Calculated volume per atom and formation energy of crystals of four elements

This table covers 16 crystals of four elements. For each crystal it gives the volume per atom and formation energy. The values come from calculations with LDA in SIESTA 5.4.2.

| crystal | volume per atom (Å³) | formation energy (eV/atom) |
|---|---|---|
| SrHfAl2O6 (P4/mmm) | 9.63 | -3.48 |
| Mg4ZrGeO8 (I-4) | 12.57 | -2.84 |
| NbVSn2O8 (Immm) | 11.47 | -2.39 |
| Y3Sc2Ga3N8 (Cm) | 12.23 | -1.66 |
| Y3Al2InN6 (P3m1) | 14.67 | -1.48 |
| Zr2HfAlN (Cmcm) | 16.48 | -1.25 |
| Nb2MoCN2 (P3m1) | 10.41 | -1.03 |
| Al2CuAgS4 (I-4) | 19.03 | -0.90 |
| Zn4TeSeS2 (Pm) | 21.19 | -0.64 |
| K2ZnHgAs2 (P-6m2) | 26.40 | -0.41 |
| Mn6GaSnC2 (P4/mmm) | 10.78 | -0.10 |
| Ge2SbAsTe5 (P3m1) | 27.41 | -0.09 |
| In5Ni3Sn3Sb (Amm2) | 21.30 | -0.07 |
| HfTiW2Mo2 (Imm2) | 16.87 | -0.05 |
| Cu2HgSiTe4 (Pmn2_1) | 27.04 | 0.02 |
| GePbBiAs (R3m) | 27.82 | 0.07 |

The volume per atom ranges from 9.63 Å³ for SrHfAl2O6 to 27.82 Å³ for GePbBiAs. Crystals with a higher formation energy mostly have a larger volume per atom as well. An exception is Mn6GaSnC2. Its formation energy of -0.10 eV/atom is higher than the -1.25 eV/atom of Zr2HfAlN. Its volume per atom of 10.78 Å³ is smaller than the 16.48 Å³ of Zr2HfAlN. Take the 3 crystals that contain arsenic. Their volumes per atom average 27.21 Å³. The remaining crystals average 15.67 Å³.